What we had here were 9 crystals that contain tin, and for each of them we calculated the mean nearest-neighbour distance, formation energy and transverse speed of sound with PET-OMAD-S, using UPET 0.3.1.

| crystal | structure | mean nearest-neighbour distance (Å) | formation energy (eV/atom) | transverse speed of sound (km/s) |
|---|---|---|---|---|
| Ag2HgSnTe3S | Cc | 2.599 | -0.11 | 1.39 |
| SnPb2Te2S | P-3m1 | 3.055 | -0.39 | 1.72 |
| Si4GeSn2C | Cm | 2.202 | 0.25 | 3.14 |
| ZnPt6Sn | Fm-3m | 2.784 | -0.37 | 1.96 |
| Ge7Sn3Pb2 | Cm | 2.567 | 0.14 | 1.83 |
| SiGe4Sn8Pb3 | P3m1 | 2.648 | 0.14 | 1.70 |
| SnPbTeSe | R3m | 3.048 | -0.40 | 1.51 |
| SiSn2C5 | R3m | 1.762 | 1.04 | 2.85 |
| ZrSnN2 | Ima2 | 2.093 | -0.79 | 2.10 |

Looking down the transverse speed of sound column, Si4GeSn2C came out on top with 3.14 km/s, while Ag2HgSnTe3S was at the other end with 1.39 km/s. When we lined up mean nearest-neighbour distance against transverse speed of sound, the crystals with a larger mean nearest-neighbour distance mostly had a lower transverse speed of sound, though not in every case. One exception was SnPb2Te2S against Ag2HgSnTe3S. SnPb2Te2S had the larger mean nearest-neighbour distance (3.055 Å against 2.599 Å), yet its transverse speed of sound was higher, 1.72 km/s against 1.39 km/s. When we split the table, the 3 crystals that contain silicon averaged a transverse speed of sound of 2.56 km/s and the rest one of 1.75 km/s.